Calculated minimum direct gaps of crystals that contain boron

This table covers 15 crystals that contain boron. Their minimum direct gaps were obtained from calculations with r2SCAN in VASP. The geometries used here come from an earlier relaxation with r2SCAN+D3(BJ). The mean atomic mass is given by the composition alone and requires no calculation of the crystal.

| crystal | structure | minimum direct gap (eV) | mean atomic mass (u) |
|---|---|---|---|
| AlB5N6 | P-62m | 4.5 | 14 |
| AlB3N4 | Pmm2 | 3.4 | 14 |
| AlB7N8 | P-6m2 | 3.3 | 13 |
| GaB3N4 | Imm2 | 2.6 | 20 |
| GaB3N4 | C2/m | 2.3 | 20 |
| AlB4P2N3 | Cm | 2.0 | 17 |
| AlB2N3 | R32 | 1.8 | 15 |
| AlB4As2N3 | Cm | 1.7 | 26 |
| B2PN | Cmm2 | 1.2 | 17 |
| AlBPN | P-6m2 | 1.0 | 21 |
| AlBAsN | P-6m2 | 0.8 | 32 |
| InB3N4 | Imm2 | 0.8 | 25 |
| B2AsN | Cmm2 | 0.7 | 28 |
| AlB3P4 | Pmm2 | 0.6 | 23 |
| AlB3As4 | Pmm2 | 0.5 | 45 |

AlB5N6 shows the largest minimum direct gap in the table (4.5 eV), while AlB3As4 shows the smallest minimum direct gap (0.5 eV). Where the mean atomic mass is higher, the minimum direct gap is usually smaller.

Take GaB3N4 (Imm2) and AlB2N3. The mean atomic mass of GaB3N4 (Imm2) is higher, 20 u against 15 u, but its minimum direct gap, 2.6 eV, is larger than that of AlB2N3, 1.8 eV. A mean minimum direct gap of 0.9 eV applies to the 4 crystals that contain arsenic, while the rest average 2.1 eV.